# Crystals of space group Imm2: volume per atom and effective electron mass from calculation

Using PBE as implemented in CP2K, we computed the volume per atom and effective electron mass of 13 crystals of space group Imm2, and the table shows them side by side.

| crystal | volume per atom (Å³) | electron mass (mₑ) |
|---|---|---|
| AlIn2AsP2 | 25.516 | 0.07 |
| AlGaInP3 | 22.715 | 0.12 |
| Si3Ge7 | 22.800 | 0.13 |
| AlGaInN3 | 12.783 | 0.14 |
| Ge3SnSe2S2 | 23.861 | 0.16 |
| AlB2Sb3 | 22.126 | 0.29 |
| Hf2TiSnPb4O12 | 14.087 | 0.32 |
| BaCaSn2O6 | 14.265 | 0.33 |
| B3PN2 | 7.777 | 0.33 |
| YAl3InN5 | 10.745 | 0.44 |
| ScAlGaN3 | 10.014 | 0.51 |
| BaCaHf2O6 | 13.947 | 0.80 |
| CaMgTi2O6 | 11.033 | 0.88 |

Crystals with a larger effective electron mass tend to have a smaller volume per atom. The rule does not hold for every pair. BaCaHf2O6 has a larger effective electron mass than B3PN2 (0.80 mₑ against 0.33 mₑ), yet a larger volume per atom (13.947 Å³ against 7.777 Å³). PBE tends to overestimate volumes slightly, and the densities are correspondingly slightly low.